We report calculated lattice parameter a and elastic constant C33 for 7 crystals of space group P3m1 that contain phosphorus. Calculations used r2SCAN in VASP.

```
crystal    a (Å)  C33 (GPa)
AlInSbP    4.261      131.6
GaIn2AsP2  4.120      140.2
AlGaSbP    4.084      154.5
AlInP2     4.007      165.1
Ga2InP3    3.956      174.1
GaAlP2     3.852      195.5
Al3P2N     3.609      252.5
```

The highest elastic constant C33 is found for Al3P2N, the lowest elastic constant C33 for AlInSbP. Elastic constant C33 and lattice parameter a place the crystals in strictly opposite order. Crystals that contain indium (4 in total) show a mean elastic constant C33 of 152.8 GPa, compared with 200.8 GPa for the others. Such calculations give no indication of whether every crystal here can be made. Some are hypothetical.